## Maximum atomic spin moment and maximum gap near the Fermi level of point defects in crystals that contain tellurium

For 10 point defects in crystals that contain tellurium, the maximum atomic spin moment and maximum gap near the Fermi level were calculated with r2SCAN using VASP, and the results are given below. Geometries were taken from a prior relaxation with PBEsol.

```
crystal     crystal structure                                              defect  max. spin moment of an atom (μB)  max. gap near the Fermi level (eV)
TiRuTe           half-Heusler                        Ti vacancy, cell of 23 atoms                              0.34                               0.354
GaAgTe2                 I-42d                          Se-doped, cell of 32 atoms                              0.23                               0.429
WTe2                        –           W-on-Te antisite, sheet, cell of 36 atoms                              1.13                               0.718
CdTe              zinc blende                          Bi-doped, cell of 32 atoms                              0.18                               0.921
Sb2Te2Se                    –  Sb vacancy (next to 6 Te), sheet, cell of 34 atoms                              0.07                               1.060
Al2TeSe                     –                                     16.7% As, sheet                              0.25                               1.275
MgZnTe2                 P-4m2                          Ga-doped, cell of 32 atoms                              0.23                               1.389
Mg4Te3Se                P-4m2                           P-doped, cell of 32 atoms                              0.31                               2.020
Ga2TeS2                I4_1md                                              25% Zn                              0.32                               2.113
Mg6TeSe3S2               P3m1                          Sb-doped, cell of 36 atoms                              0.21                               2.377
```

Here the maximum atomic spin moment shows no consistent relation to the maximum gap near the Fermi level.